**Calculated effective hole mass and band gap of crystals that contain scandium**

The following table summarizes the effective hole mass and band gap of 14 crystals that contain scandium, as calculated with VASP at the r2SCAN+rVV10 level. All calculations were performed on geometries previously relaxed with PBE. The values of the mean atomic mass follow from the formula of each crystal and are not computed quantities.

```
crystal    structure  hole mass (mₑ)  band gap (eV)  mean atomic mass (u)
LaY2ScO6          R3            1.67           4.71                  45.8
ScTaO4        P2_1/c            1.41           4.14                  48.3
LaScAl2O6      I-42m            1.07           3.46                  33.4
Sc2ZrPbO6     Pmn2_1            1.92           3.45                  48.4
ScAlGa2N4         Pm            2.16           2.99                  33.4
LuScAl2O6     P4/mmm            0.71           2.18                  37.0
YScAl2O6      P4/mmm            0.71           2.18                  28.4
ScAlInN3          Cm            0.67           2.13                  38.1
Sc2In3N5        R-3m            0.43           1.72                  50.4
Sc2AlGaN4        P-1            0.42           1.45                  30.3
SrScCuS3        Cmcm            0.63           1.17                  48.7
YScN2           C2/m            0.37           0.48                  40.5
Y3Sc2N5         R-3m            0.37           0.44                  42.7
YScN2         P4/mmm            0.36           0.43                  40.5
```

The effective hole mass ranges from 0.36 mₑ for YScN2 (P4/mmm) to 2.16 mₑ for ScAlGa2N4. A tendency for the effective hole mass to be larger in crystals whose band gap is larger can be seen in the table. An exception is found for ScTaO4 and ScAlGa2N4. The band gap of ScTaO4 is larger (4.14 eV against 2.99 eV), yet its effective hole mass is smaller (1.41 mₑ against 2.16 mₑ). The 6 crystals that contain oxygen have a mean effective hole mass of 1.25 mₑ, compared with 0.68 mₑ for the others. Although LaScAl2O6 and Sc2ZrPbO6 have nearly equal values of the band gap, 3.46 eV and 3.45 eV, the effective hole mass is 1.07 mₑ for LaScAl2O6 and 1.92 mₑ for Sc2ZrPbO6.